This brief collects calculated values of volume per atom and elastic constant C12 for 10 crystals with the fcc structure. All calculations were done with CHGNet 0.3.0 in the chgnet package.

```
crystal	volume per atom (Å³)	C12 (GPa)
Co	10.8	108.28
Cu	11.8	161.92
Rh	14.2	203.80
Pd	15.4	150.34
Pt	15.7	226.63
Ti	17.4	81.30
Sb	27.5	23.70
In	27.7	34.01
La	37.7	21.08
Ac	45.4	23.53
```

In most cases, a crystal whose elastic constant C12 is higher has a smaller volume per atom. The trend does not hold for Pt and Co. Although Pt has a higher elastic constant C12 (226.63 GPa versus 108.28 GPa), its volume per atom is larger, at 15.7 Å³ compared with 10.8 Å³. The largest volume per atom in the table belongs to Ac, at 45.4 Å³, and the smallest to Co, at 10.8 Å³. The elastic constant C12 of Sb, 23.70 GPa, is close to the 23.53 GPa of Ac. Their values of the volume per atom are well apart, 27.5 Å³ and 45.4 Å³.